## Calculated band gaps of crystals that contain bromine

Here are the band gaps of 10 crystals that contain bromine, as obtained from r2SCAN calculations with VASP 6.6.1. These runs start from structures that had already been relaxed with PBEsol. The mean atomic mass is not a calculated result. It follows directly from the chemical formula.

| crystal | structure | band gap (eV) | mean atomic mass (u) |
|---|---|---|---|
| Tl3IBr2 | P-6m2 | 2.1 | 150.0 |
| RbAu3IBrCl2 | P4/mmm | 0.0 | 119.3 |
| CsPbBr3 | Pnma | 3.3 | 116.0 |
| GaCdSe2Br | P2/m | 0.5 | 84.0 |
| CsNaGeBr6 | F-43m | 0.6 | 78.7 |
| Cs2SnBrCl5 | I4mm | 2.7 | 71.3 |
| MgBr2 | P6_3/mmc | 3.0 | 61.4 |
| Mn2PBr | R-3m | 0.0 | 55.2 |
| MgVPBr | Pmm2 | 0.0 | 46.5 |
| Ca2BrN | R-3m | 2.8 | 43.5 |

I could not find a consistent link between the band gap and the mean atomic mass in these data.